The table lists the volume per atom and density of 14 crystals that contain yttrium, as calculated with PET-OMAD-S in UPET 0.3.1.

| crystal | volume per atom (Å³) | density (g/cm³) |
|---|---|---|
| YTlBr4 (Cmmm) | 37.539 | 4.519 |
| YAgTe2 (P-42_1m) | 28.219 | 6.649 |
| Y3Si2I (P-3m1) | 26.314 | 4.731 |
| LaY2Se3 (Immm) | 24.383 | 6.284 |
| YNb (CsCl type) | 22.429 | 6.730 |
| YSc3Pt4Sb4 (P-43m) | 21.537 | 9.581 |
| YCdAg2 (Heusler) | 20.198 | 8.572 |
| Y4Cu3Ir (Im-3m) | 19.790 | 7.745 |
| YZnPO (R-3m) | 16.001 | 5.221 |
| Y2Hf2O7 (C2/m) | 15.932 | 6.128 |
| Y2TaNbO8 (P2) | 12.065 | 6.649 |
| Y2Sc2AlN5 (Cm) | 12.053 | 5.025 |
| YCo2B2 (I4/mmm) | 11.443 | 6.628 |
| YAl5N6 (P-3m1) | 9.252 | 4.604 |

No clear relation between the volume per atom and the density is apparent in this table. For mass in u and volume in Å³, density in g/cm³ is calculated as 1.6605 multiplied by the mean atomic mass and divided by the volume per atom. With 37.539 Å³, the volume per atom of YTlBr4 is the largest in the table. That of YAl5N6, 9.252 Å³, is the smallest.